Listed below are the densities of states near the Fermi level of 18 crystals that contain ruthenium, as calculated with HSE06 in the unnamed code. These calculations start from structures that had already been relaxed with r2SCAN. No calculation is needed for the mean atomic mass, which follows from the formula alone.

| crystal | structure | DOS within 0.2 eV of the Fermi level (states/eV per atom) | mean atomic mass (u) |
|---|---|---|---|
| Al3CoNiRu | P3m1 | 0.32 | 49.94 |
| Al3Ru4Mo | I4/mmm | 0.23 | 72.65 |
| Al3RhRu2 | Cmmm | 0.30 | 64.33 |
| IrRu | P4/nmm | 0.71 | 146.64 |
| TaCuRu2 | Heusler | 1.05 | 111.66 |
| PtRu5 | P-6m2 | 0.73 | 116.74 |
| AlGaRu2 | Heusler | 0.64 | 74.71 |
| IrRu | WC type | 0.66 | 146.64 |
| ZrRu2Si2 | I4/mmm | 0.25 | 69.91 |
| Ru2SiGe3 | P3m1 | 0.35 | 74.69 |
| Al3CuRu2 | Cmmm | 0.22 | 57.77 |
| RuSn2 | I4/mcm | 0.47 | 112.83 |
| NiRu5 | P-6m2 | 0.69 | 94.01 |
| Ti5Ru4W | P4/mmm | 0.31 | 82.75 |
| RhRu | P4/nmm | 0.82 | 101.99 |
| Sc3AuRu2 | P4/mmm | 0.38 | 89.00 |
| TaNbRu3W | P4mm | 0.56 | 126.82 |
| Ti3Al2RuN2 | P3m1 | 0.40 | 40.83 |

Across the table, a higher density of states near the Fermi level is mostly found in crystals whose mean atomic mass is higher. Not every pair follows this. Al3Ru4Mo has a higher mean atomic mass than Ti3Al2RuN2, 72.65 u against 40.83 u, yet its density of states near the Fermi level is lower: 0.23 states/eV per atom against 0.40 states/eV per atom.